Crystals of space group R-3c that contain oxygen and their lattice parameter a and band gap

This table covers 8 crystals of space group R-3c that contain oxygen. Their lattice parameter a and band gap were calculated with WC using GPAW 26.7.0.

| crystal | a (Å) | band gap (eV) |
|---|---|---|
| AlBO3 | 4.48 | 5.824 |
| GaBO3 | 4.61 | 3.904 |
| MgCO3 | 4.65 | 5.032 |
| ZnCO3 | 4.65 | 3.673 |
| ScBO3 | 4.76 | 4.247 |
| InBO3 | 4.85 | 2.885 |
| LuGaO3 | 5.44 | 3.474 |
| In2O3 | 5.51 | 1.136 |

Between AlBO3, at 4.48 Å, and In2O3, at 5.51 Å, lie all other lattice parameters a of the table. The band gap and the lattice parameter a mostly move in opposite directions in this table. Compared with GaBO3, MgCO3 has a larger band gap, 5.032 eV against 3.904 eV. Even so, its lattice parameter a of 4.65 Å is larger than that of GaBO3, 4.61 Å.